We used VASP 6.6.1 with PBEsol to calculate the defect formation energy and maximum shift of a host atom of 8 yttrium interstitials. The table shows the values.

| crystal | crystal structure | defect | defect formation energy (eV) | max. shift of a host atom (Å) |
|---|---|---|---|---|
| LiYS2 | R-3m | Y interstitial, cell of 29 atoms | -0.9 | 3.38 |
| YGaN2 | P-4m2 | Y interstitial, cell of 33 atoms | 0.2 | 1.09 |
| YH2Cl | P6/mmm | Y interstitial, cell of 33 atoms | 0.3 | 0.51 |
| NaYAsBr | P4/mmm | Y interstitial, cell of 33 atoms | 2.3 | 3.68 |
| YAs | rock salt | Y interstitial, cell of 33 atoms | 3.8 | 0.41 |
| LaYO3 | P2/m | Y interstitial, cell of 31 atoms | 5.0 | 0.34 |
| Y2O3 | P-3m1 | Y interstitial, cell of 31 atoms | 5.4 | 0.29 |
| Y2Sc3N5 | R-3m | Y interstitial, cell of 31 atoms | 7.6 | 0.51 |

Crystals with a higher defect formation energy mostly have a smaller maximum shift of a host atom. The tendency does not hold for the Y interstitial in NaYAsBr and the Y interstitial in YGaN2. Although the defect formation energy of the Y interstitial in NaYAsBr is higher (2.3 eV against 0.2 eV), its maximum shift of a host atom is larger (3.68 Å against 1.09 Å). The maximum shift of a host atom is largest for the Y interstitial in NaYAsBr and smallest for the Y interstitial in Y2O3.